This table contains calculated values of the mean nearest-neighbour distance, band gap and formation energy for 13 crystals of space group I-4 that contain nitrogen. The calculations were made with r2SCAN in VASP.

```
crystal    mean nearest-neighbour distance (Å)  band gap (eV)  formation energy (eV/atom)
YScGa2N4                                  2.03          2.924                       -1.14
In4As2PN                                  2.36          0.000                       -0.25
Zn2InPN4                                  1.82          1.839                       -0.46
HfSn5N8                                   2.05          0.768                       -0.13
Ga4As2PN                                  2.16          0.802                       -0.41
YAlGa2N4                                  1.97          2.465                       -1.07
ScAlIn2N4                                 1.99          2.069                       -0.91
Zn2AlPN4                                  1.78          3.487                       -0.90
GaIn4N5                                   2.06          0.199                       -0.21
AlIn2BN4                                  1.79          1.825                       -0.61
Zn2GaPN4                                  1.78          2.883                       -0.64
HfSi5N8                                   1.75          3.959                       -1.21
ScZn2PN4                                  1.81          2.571                       -0.92
```

The highest formation energy in the table is found for HfSn5N8 (-0.13 eV/atom), the lowest for HfSi5N8 (-1.21 eV/atom). Crystals with a higher formation energy tend to have a smaller band gap. This does not hold for Zn2AlPN4 and YAlGa2N4. The formation energy of Zn2AlPN4 is higher, -0.90 eV/atom against -1.07 eV/atom, while its band gap is larger, 3.487 eV against 2.465 eV. HfSn5N8 is also an exception. Although a higher formation energy is recorded for HfSn5N8 than for In4As2PN (-0.13 eV/atom vs. -0.25 eV/atom), a larger band gap is obtained for it (0.768 eV vs. 0.000 eV). For Zn2AlPN4 -0.90 eV/atom, Zn2GaPN4 -0.64 eV/atom, Zn2InPN4 -0.46 eV/atom, differing only in one element taken down a group, each step raises the formation energy. The 3 crystals that contain scandium have a mean formation energy of -0.99 eV/atom, the others one of -0.59 eV/atom.